**Computed mean nearest-neighbour distance, band gap and formation energy of crystals that contain potassium**

We compute the mean nearest-neighbour distance, band gap and formation energy of 10 crystals that contain potassium with LDA, using the unnamed plane-wave code, and collect the results in the table. The column for mean atomic mass follows directly from each formula and involves no calculation of the crystal.

| crystal | structure | mean nearest-neighbour distance (Å) | band gap (eV) | mean atomic mass (u) | formation energy (eV/atom) |
|---|---|---|---|---|---|
| K2Ga3 | I4/mmm | 2.8040 | 0.23 | 57 | -0.19 |
| K3NaGa6 | I4mm | 2.7824 | 0.43 | 56 | -0.17 |
| KTiSeS | Pmm2 | 2.5029 | 0.00 | 49 | -1.08 |
| CsK4 | C2/m | 4.3451 | 0.00 | 58 | 0.01 |
| K2TaNbO6 | P4/mmm | 2.1389 | 1.61 | 45 | -2.95 |
| KNaTaNbO6 | R3 | 2.0576 | 2.27 | 43 | -2.90 |
| K2TaNbO6 | I4mm | 2.1151 | 1.82 | 45 | -2.95 |
| KNaGa3 | I4/mmm | 2.7619 | 0.00 | 54 | -0.14 |
| KLiTaNbO6 | R3 | 1.9888 | 2.84 | 42 | -2.89 |
| KNa3Ga6 | I4mm | 2.7233 | 0.00 | 53 | -0.12 |

A larger band gap tends to go with a lower formation energy in this set. KLiTaNbO6 and K2TaNbO6 (P4/mmm) run against this tendency: KLiTaNbO6 has the larger band gap of the two (2.84 eV against 1.61 eV), yet its formation energy, -2.89 eV/atom, is higher than that of K2TaNbO6 (P4/mmm), -2.95 eV/atom. The 4 crystals that contain niobium have a mean band gap of 2.13 eV, the others one of 0.11 eV.